Runs with r2SCAN in GPAW give the effective electron mass, band gap and formation energy of 14 crystals of space group C2/m shown below. The mean atomic mass is not a calculated result. It follows from the formula.

```
crystal       mean atomic mass (u)  electron mass (mₑ)  band gap (eV)  formation energy (eV/atom)
InCu7O4                         52                0.20           0.52                      −0.463
Mg2ZnCdSe2S2                    56                0.29           1.11                      −1.087
TlAg3Se2                       114                0.32           0.66                      −0.216
Y2Sc2InN5                       45                0.37           1.17                      −1.606
LiAsSe2                         60                0.42           0.51                      −0.621
Al4GeO8                         24                0.44           4.77                      −2.930
CdCu2SnO4                       53                0.47           0.42                      −1.171
Sc2Al2InN5                      33                0.50           1.92                      −1.303
Pb2SO5                          66                0.59           3.57                      −1.506
TaNO                            70                1.20           2.63                      −2.130
Ca2HgC3N6                       33                1.32           2.02                      −0.548
TiO2                            27                2.10           3.20                      −3.302
ZrO2                            41                2.30           4.94                      −3.684
HfO2                            70                2.39           5.50                      −3.710
```

As a rule, where the effective electron mass is larger, the band gap is larger too. Compare CdCu2SnO4 with Mg2ZnCdSe2S2: the effective electron mass of CdCu2SnO4 is larger at 0.47 mₑ (against 0.29 mₑ), but its band gap of 0.42 eV is smaller than the 1.11 eV of Mg2ZnCdSe2S2. The effective electron mass ranges from 0.20 mₑ for InCu7O4 to 2.39 mₑ for HfO2.